Listed below are 6 crystals of space group Cmcm that contain silver with their band gaps, calculated in FLEUR MaX-R8.1 at the LDA level. The geometries had been relaxed with PBE before the present calculations. The mean atomic mass requires no calculation. It is fixed by the formula.

| crystal | mean atomic mass (u) | band gap (eV) |
|---|---|---|
| Na2AgSb | 68.9 | 0.54 |
| Na2AgAs | 57.2 | 0.59 |
| AgAu2 | 167.3 | 0.00 |
| SrAg2Hg | 126.0 | 0.00 |
| Li2AgSb | 60.9 | 0.15 |
| CaAg | 74.0 | 0.00 |

Ordering the crystals by band gap shows that the mean atomic mass is generally lower where the band gap is larger. The tendency does not hold for Na2AgSb compared with Li2AgSb. Although the band gap of Na2AgSb is larger, at 0.54 eV against 0.15 eV, its mean atomic mass of 68.9 u is higher than the 60.9 u of Li2AgSb.